We calculated the phonon-limited hole mobility at 300 K and elastic constant C11 for 9 crystals that contain arsenic with PBEsol in Quantum ESPRESSO. The results are given in the table. Mobilities combine HSE06 bands (VASP) with GGA electron–phonon couplings (Quantum ESPRESSO).

| crystal | structure | hole mobility at 300 K (cm²/(V s)) | C11 (GPa) |
|---|---|---|---|
| Li3As | Fm-3m | 53.3 | 60.5 |
| GaAs | zinc blende | 405.7 | 110.5 |
| AlInAsP | P3m1 | 187.6 | 119.2 |
| AlAs | wurtzite | 237.7 | 128.6 |
| GaAlAs2 | R3m | 240.4 | 133.4 |
| GaAlAs2 | P-4m2 | 222.3 | 133.9 |
| AlBAs2 | P-4m2 | 837.4 | 186.9 |
| AlB2As3 | I-4m2 | 1549.0 | 223.2 |
| B2SbAs | R3m | 3130.1 | 260.9 |

When the crystals were compared by elastic constant C11 and by phonon-limited hole mobility at 300 K, a higher elastic constant C11 was mostly matched by a higher phonon-limited hole mobility at 300 K. One exception was GaAlAs2 (P-4m2). Its elastic constant C11 of 133.9 GPa was higher than the 110.5 GPa of GaAs, but its phonon-limited hole mobility at 300 K of 222.3 cm²/(V s) was lower than the 405.7 cm²/(V s) of GaAs. Averaged over the 3 crystals that contain boron, the elastic constant C11 was 223.7 GPa. The remaining crystals averaged 114.3 GPa. Of all entries, B2SbAs had the highest elastic constant C11 (260.9 GPa) and Li3As the lowest elastic constant C11 (60.5 GPa).